The table below lists the change in volume per atom, distance to the site's neighbours and density of states near the Fermi level of 9 point defects in crystals that contain molybdenum, all calculated with PBEsol in GPAW.

```
crystal	crystal structure	defect	change in volume (%)	mean distance to neighbours (Å)	DOS within 0.4 eV of the Fermi level (states/eV per atom)
WMo3C4	P6_3/mmc	Cl-doped, cell of 32 atoms	2.2	2.35	0.30
TaMoN2	P-3m1	25% C	1.5	2.20	0.31
WMoSi4	Cmme	12.5% Ge	1.4	2.64	0.14
GaMoAs	Fmm2	20% Sb, +0.8% biaxial strain in the (110) plane	1.4	2.93	0.27
TiMo7	Cmmm	3.57% Nb	0.5	2.73	0.58
NbAl2Ru2WMo2	P-4m2	25% Zn	-0.2	2.67	0.93
TiAl6Mo	P4/mmm	W-doped, −1.2% biaxial strain in the (001) plane, cell of 32 atoms	-0.5	2.76	0.35
TiMoC	P3m1	25% O	-0.6	2.12	0.50
NbAlMo2	Ama2	25% Ti	-0.7	2.89	0.72
```

Sorting the table by change in volume per atom shows the density of states near the Fermi level mostly falling, so crystals with a larger change in volume per atom usually have a lower density of states near the Fermi level. One exception to this is Cl-doped WMo3C4, which has a larger change in volume per atom than WMoSi4 with 12.5% Ge (2.2 % against 1.4 %), yet its density of states near the Fermi level of 0.30 states/eV per atom is higher than the 0.14 states/eV per atom of WMoSi4 with 12.5% Ge.